Here are 9 crystals of space group F222. The columns show formation energy and mean nearest-neighbour distance. These are calculated values. The method is MACE-MPA-0, and the program is MACE.

```
crystal	formation energy (eV/atom)	mean nearest-neighbour distance (Å)
HfVAl2Sb2	-0.098	2.806
NaCu2AuHg2I8	-0.485	2.718
ZrNiSi2Ge2	-0.162	2.689
HfTiSi2Ge2	-0.426	2.646
TiNbSi4	-0.563	2.568
TiTaSi4	-0.506	2.567
TiMoSi4	-0.519	2.535
TiVSi4	-0.502	2.501
SrYIr4C4	0.016	2.180
```

Among these crystals, HfVAl2Sb2 has the largest mean nearest-neighbour distance. SrYIr4C4 has the smallest one. Sort the crystals by mean nearest-neighbour distance. The formation energy then shows no clear order. Here the mean nearest-neighbour distance goes up and down: TiVSi4 2.501 Å, TiNbSi4 2.568 Å, TiTaSi4 2.567 Å. The only change is one element, going down its group.